Below you'll find shear modulus and formation energy for 7 crystals that contain oxygen. These are calculated values. I used MACE 0.3.16 with MACE-MPA-0.

| crystal | structure | shear modulus (GPa) | formation energy (eV/atom) |
|---|---|---|---|
| YAl2InO6 | R3 | 78.01 | -2.8001 |
| ZrSiGePbO8 | P2 | 72.34 | -2.0988 |
| LuYNb2O8 | P1 | 71.75 | -3.2017 |
| Be3PbO4 | P-62c | 61.86 | -2.3693 |
| Li4GeO4 | P-1 | 44.36 | -2.0922 |
| Sr3ZnO | Pm-3m | 22.96 | -1.1442 |
| Ti4SN4O | Cm | 21.84 | -1.5803 |

There is a rough inverse trend. A higher shear modulus mostly comes with a lower formation energy. YAl2InO6 and LuYNb2O8 go against this. YAl2InO6 has the higher shear modulus of the two (78.01 GPa against 71.75 GPa), but its formation energy is higher: -2.8001 eV/atom against -3.2017 eV/atom.

A similar shear modulus doesn't mean a similar formation energy. ZrSiGePbO8 has 72.34 GPa and LuYNb2O8 has 71.75 GPa, yet their formation energies are -2.0988 eV/atom and -3.2017 eV/atom. The formation energy ranges from -3.2017 eV/atom for LuYNb2O8 to -1.1442 eV/atom for Sr3ZnO.